Listed below are 16 crystals that contain oxygen together with their maximum zone-centre phonon frequency without LO shift and effective hole mass, as calculated in VASP 6.6.1 at the PBEsol level.

| crystal | structure | max. phonon at Γ, no LO shift (cm⁻¹) | hole mass (mₑ) |
|---|---|---|---|
| ZnO | zinc blende | 385 | 0.328 |
| RbO | Immm | 842 | 2.470 |
| TiSiO4 | I4_1md | 874 | 1.532 |
| Ca3ZrTi2O9 | P-3m1 | 901 | 1.300 |
| ScHO2 | Pnma | 2898 | 2.074 |
| LuAsO4 | I4_1/amd | 867 | 2.622 |
| GeSnO4 | I4_1md | 798 | 1.354 |
| Al2O3 | R-3c | 734 | 1.221 |
| SrTiO3 | Imma | 820 | 1.482 |
| MgCrO4 | I4_1/amd | 964 | 3.548 |
| HfSiGe2O8 | Pmmm | 905 | 1.758 |
| Lu2ScAlO6 | C2/m | 724 | 1.202 |
| HfO2 | fluorite | 590 | 0.706 |
| HfTiSn2O6 | P4/mmm | 768 | 0.333 |
| Si3GeO8 | Immm | 904 | 1.239 |
| GaBiO3 | Cm | 628 | 0.850 |

There is a tendency, rather than a strict rule, for a higher maximum zone-centre phonon frequency without LO shift to accompany a larger effective hole mass. The trend does not hold for Si3GeO8 and RbO. Although the maximum zone-centre phonon frequency without LO shift of Si3GeO8 is higher (904 cm⁻¹ against 842 cm⁻¹), its effective hole mass of 1.239 mₑ is smaller than the 2.470 mₑ of RbO. The largest effective hole mass in the table belongs to MgCrO4, at 3.548 mₑ, and the smallest to ZnO, at 0.328 mₑ.